# Computed formation energy and mean nearest-neighbour distance of crystals that contain hafnium

The table lists the formation energy and mean nearest-neighbour distance of 14 crystals that contain hafnium, calculated with r2SCAN in VASP.

| crystal | formation energy (eV/atom) | mean nearest-neighbour distance (Å) |
|---|---|---|
| ZrHfV4 (F-43m) | 0.067 | 2.7333 |
| ZrHfSiGe (Pmmm) | -0.532 | 2.7202 |
| HfPtSi (half-Heusler) | -1.133 | 2.6251 |
| ScHfGa4 (Pmmm) | -0.501 | 2.6233 |
| Hf2CS (P6_3/mmc) | -1.549 | 2.3769 |
| Zr3HfC4 (Cmmm) | -1.097 | 2.3399 |
| ZrHf4C5 (I4/mmm) | -1.155 | 2.3123 |
| Zr3Hf4N7 (R-3m) | -2.001 | 2.2499 |
| ZrHf5N2 (C2) | -1.075 | 2.2324 |
| ZrHf3WMoN6 (R3) | -1.176 | 2.2296 |
| Hf2Ti3NbC6 (C2/m) | -1.025 | 2.2100 |
| Hf3SnO8 (P2) | -3.390 | 2.0303 |
| Hf5SiN8 (F-43m) | -1.737 | 1.9999 |
| HfMoO5 (I4mm) | -2.675 | 1.8560 |

The data showed a general tendency for the mean nearest-neighbour distance to be larger where the formation energy was higher. The tendency did not hold for Hf2Ti3NbC6 compared with Hf2CS: with a higher formation energy (-1.025 eV/atom against -1.549 eV/atom), Hf2Ti3NbC6 had a smaller mean nearest-neighbour distance, 2.2100 Å against 2.3769 Å. The largest mean nearest-neighbour distance in the table was found for ZrHfV4, at 2.7333 Å, and the smallest for HfMoO5, at 1.8560 Å.